**On the density, mean nearest-neighbour distance and formation energy of crystals of space group Aem2**

Each of the 9 crystals of space group Aem2 in the table has been treated with PET-MAD-S 1.6 in UPET, and the density, mean nearest-neighbour distance and formation energy given there are the results of these calculations.

```
crystal	density (g/cm³)	mean nearest-neighbour distance (Å)	formation energy (eV/atom)
Hf3TaSiC	13.09	2.5158	-0.4637
SrHfBi2Sb2	8.53	3.0680	-0.3814
La2BiSb3	7.49	3.1088	-0.9673
CdCu2SnTe4	5.92	2.6216	-0.2285
CuAg2AsSe4	5.72	2.4203	-0.0875
CdGeAs2	5.47	2.4641	-0.1144
CaZnSnSe4	4.52	2.5462	-0.9941
AlGaAg2S4	4.23	2.3015	-0.7266
ZnBeGeSnP4	4.03	2.3009	-0.2510
```

Where the density is higher, the mean nearest-neighbour distance is usually larger too. Counter to this trend, the density of Hf3TaSiC (13.09 g/cm³) is higher than that of La2BiSb3 (7.49 g/cm³), and yet the mean nearest-neighbour distance of Hf3TaSiC (2.5158 Å) is smaller than that of La2BiSb3 (3.1088 Å). The largest mean nearest-neighbour distance in the table, 3.1088 Å, belongs to La2BiSb3, whereas ZnBeGeSnP4 has the smallest, 2.3009 Å.